This entry collects calculated values of the Drude plasma energy, product of resistivity and mean free path and Fermi velocity for 6 crystals of two elements. All calculations were carried out in VASP at the optB86b-vdW level.

```
crystal  structure  Drude plasma energy (eV)  resistivity × mean free path (×10⁻¹⁶ Ω m²)  mean Fermi velocity (×10⁵ m/s)
TaB2        P6/mmm                      9.01                                         5.8                            8.72
MoB2        P6/mmm                      8.20                                         5.2                            6.32
BePd     CsCl type                      7.11                                         7.8                            6.05
ZnNi        P4/mmm                      6.34                                         9.8                            7.75
VB2         P6/mmm                      5.97                                         7.2                            4.84
AlIr     CsCl type                      4.41                                        22.8                            4.40
```

Among the crystals listed, TaB2 has the highest Fermi velocity, at 8.72 ×10⁵ m/s, and AlIr the lowest, at 4.40 ×10⁵ m/s. Crystals with a higher Fermi velocity tend, on the whole, to have a higher Drude plasma energy as well. One departure from this pattern concerns ZnNi and MoB2. The Fermi velocity of ZnNi is higher (7.75 ×10⁵ m/s against 6.32 ×10⁵ m/s), while its Drude plasma energy is lower (6.34 eV against 8.20 eV).